Band gaps across crystals of space group Cmcm that contain oxygen

The following table covers 13 crystals of space group Cmcm that contain oxygen and gives their band gaps as calculated with PBEsol in VASP. The crystal structures come from an earlier relaxation with PBE. The mean atomic mass column reflects the formula of each crystal, not a computed value.

```
crystal   mean atomic mass (u)  band gap (eV)
MgZr2O5                   35.8          4.272
Ag2SiO3                   48.6          0.966
CaIrO3                    56.1          0.000
CaTi2O4                   28.5          0.000
KLaCrO4                   42.0          0.000
Al2SiO5                   20.3          5.257
SrIrO3                    65.6          0.000
TiFeO3                    30.3          0.000
MgTi2O4                   26.3          0.000
Y2HfO5                    54.5          4.169
MgHf2O5                   57.7          4.699
SrCuBiO3                  68.0          1.350
Na2FeO4                   23.7          0.522
```

Across the table, the mean atomic mass and the band gap vary without a clear connection.